Results for films with (001) faces that contain nitrogen: density of states near the Fermi level, work function and surface energy

Calculations with PBEsol in Quantum ESPRESSO 7.5 give the density of states near the Fermi level, work function and surface energy listed below for 8 films with (001) faces that contain nitrogen.

| crystal | crystal structure | film | DOS within 0.2 eV of the Fermi level (states/eV per atom) | work function (eV) | surface energy (J/m²) |
|---|---|---|---|---|---|
| ZrNb2CN2(001) | I4/mmm | 13.3 Å | 0.4 | 3.06 | 1.3 |
| Nb2CrCN2(001) | Immm | 4.6 Å | 0.6 | 3.76 | 2.3 |
| TiNbN2(001) | I4_1/amd | 10.7 Å | 0.5 | 3.15 | 1.4 |
| Zr2N(001) | rutile | 4.9 Å | 1.0 | 3.43 | 2.4 |
| Hf2TiN3(001) | Immm | 18.7 Å | 0.5 | 3.62 | 3.1 |
| Ti2NbCN2(001) | Immm | 9.1 Å | 0.5 | 3.20 | 2.7 |
| Ti4VCN4(001) | Immm | 22.3 Å | 0.4 | 3.40 | 3.0 |
| Zr3CN2(001) | Immm | 14.6 Å | 0.3 | 2.55 | 2.7 |

The density of states near the Fermi level ranges from 0.3 states/eV per atom for Zr3CN2(001) to 1.0 states/eV per atom for Zr2N(001). In most cases, the crystals with a larger work function are also those with a higher density of states near the Fermi level. The tendency does not hold for every pair. For Ti4VCN4(001), the work function is larger than for TiNbN2(001) (3.40 eV and 3.15 eV), but the density of states near the Fermi level is lower (0.4 states/eV per atom and 0.5 states/eV per atom).